# Single layers compared by band gap and electron affinity

The table lists band gap and electron affinity for 14 single layers, calculated at the RPBE level with GPAW 26.7.0.

```
crystal  band gap (eV)  electron affinity (eV)
YClO               5.2                    2.29
AlN                2.8                    2.35
AlP                2.3                    3.01
Al3P2N             1.8                    2.87
Al4PN3             1.6                    3.18
GaClO              1.3                    6.74
Al4P3N             1.2                    3.91
WTe2               1.0                    3.60
B3P2N              1.0                    3.43
SnSe2              0.9                    5.17
Ga3P2N             0.8                    4.09
VTe2               0.4                    4.67
BSb                0.4                    4.09
TiS2               0.2                    5.64
```

Band gap and electron affinity tend to move in opposite directions across the table. Compared with Ga3P2N, GaClO has a larger band gap, 1.3 eV against 0.8 eV, but a larger electron affinity, 6.74 eV against 4.09 eV. The band gap is largest for YClO, at 5.2 eV, and smallest for TiS2, at 0.2 eV.